## Table of formation energy, effective electron mass and band gap for crystals that contain sodium

For 12 crystals that contain sodium we calculated formation energy, effective electron mass and band gap with PBEsol, using VASP, and collected the results in the table. Mean atomic masses are listed for reference. They follow from the formula alone.

| crystal | structure | formation energy (eV/atom) | electron mass (mₑ) | band gap (eV) | mean atomic mass (u) |
|---|---|---|---|---|---|
| CsNa2Sb | Heusler | −0.3862 | 0.3 | 0.698 | 75 |
| NaLi2Bi | Heusler | −0.5195 | 0.3 | 0.357 | 61 |
| NaLiTe | Pnma | −0.9893 | 0.2 | 2.336 | 53 |
| NaLi2TaSe3S | Cm | −0.9948 | 1.5 | 2.652 | 61 |
| NaCuCl2 | Amm2 | −1.0067 | 0.3 | 0.684 | 39 |
| NaLi3Cu4O4 | Imm2 | −1.1239 | 0.6 | 1.425 | 30 |
| NaP2HO6 | R32 | −1.4000 | 0.3 | 1.880 | 18 |
| Na4MgCdCl8 | P2/m | −1.7033 | 0.5 | 3.983 | 37 |
| Na5LiBr2Cl4 | C2 | −1.7713 | 0.4 | 4.500 | 35 |
| KNaTaNbO6 | Pmmm | −2.6737 | 0.4 | 1.824 | 43 |
| KNaMgF4 | I4mm | −3.0910 | 0.6 | 6.109 | 23 |
| NaLiMg2F6 | Amm2 | −3.2364 | 0.6 | 6.908 | 19 |

For the formation energy, the two ends of the table are NaLiMg2F6 at −3.2364 eV/atom and CsNa2Sb at −0.3862 eV/atom. In most pairs, the crystal with the higher formation energy also has the higher mean atomic mass.

An exception appears with NaLi3Cu4O4 (formation energy −1.1239 eV/atom, mean atomic mass 30 u) and KNaTaNbO6 (formation energy −2.6737 eV/atom, mean atomic mass 43 u): the crystal with the higher formation energy, NaLi3Cu4O4, has the lower mean atomic mass. Another case that does not fit is NaP2HO6 compared with Na5LiBr2Cl4. With −1.4000 eV/atom, NaP2HO6 has a higher formation energy than Na5LiBr2Cl4 with −1.7713 eV/atom, and still the mean atomic mass of NaP2HO6 (18 u) is lower than that of Na5LiBr2Cl4 (35 u). Averaged over the 3 crystals that contain magnesium, the formation energy is −2.6769 eV/atom, against −1.2073 eV/atom for the rest.

Band gaps calculated with PBEsol are usually smaller than measured ones. Calculations of this kind do not show whether all of these crystals can be made, and some of them exist only on paper.